Table 1 lists the maximum atomic spin moment and maximum shift of a host atom of 9 point defects in crystals that contain yttrium. I calculated all values with r2SCAN in VASP 6.6.1.

| crystal | crystal structure | defect | max. spin moment of an atom (μB) | max. shift of a host atom (Å) |
|---|---|---|---|---|
| YNiSb | half-Heusler | Ni-on-Sb antisite, cell of 24 atoms | 0.759 | 0.06 |
| Y2TaNbO8 | C2 | Nb-on-Y antisite (site 2 of 2), cell of 24 atoms | 1.442 | 0.07 |
| YNbO4 | P2_1 | Li interstitial, cell of 25 atoms | 0.422 | 0.16 |
| YTaO4 | P2/c | Y-on-Ta antisite, cell of 24 atoms | 0.527 | 0.37 |
| YScN2 | P4/mmm | N interstitial, cell of 33 atoms | 0.178 | 0.62 |
| YSc2InN4 | Pmmm | N interstitial, cell of 33 atoms | 0.293 | 0.64 |
| LaYO3 | P3m1 | La vacancy, cell of 29 atoms | 0.262 | 0.64 |
| LaYH6O6 | P-6 | Li interstitial, cell of 29 atoms | 0.055 | 1.24 |
| YVO4 | I4_1/amd | V vacancy, cell of 35 atoms | 0.387 | 1.74 |

Crystals with a larger maximum atomic spin moment tend to have a smaller maximum shift of a host atom, although the trend is not strict. The trend breaks down for the V vacancy in YVO4 relative to the N interstitial in YScN2. Its maximum atomic spin moment is larger, at 0.387 μB against 0.178 μB, but its maximum shift of a host atom is larger, at 1.74 Å against 0.62 Å. The maximum shift of a host atom ranges from 0.06 Å for the Ni-on-Sb antisite in YNiSb to 1.74 Å for the V vacancy in YVO4.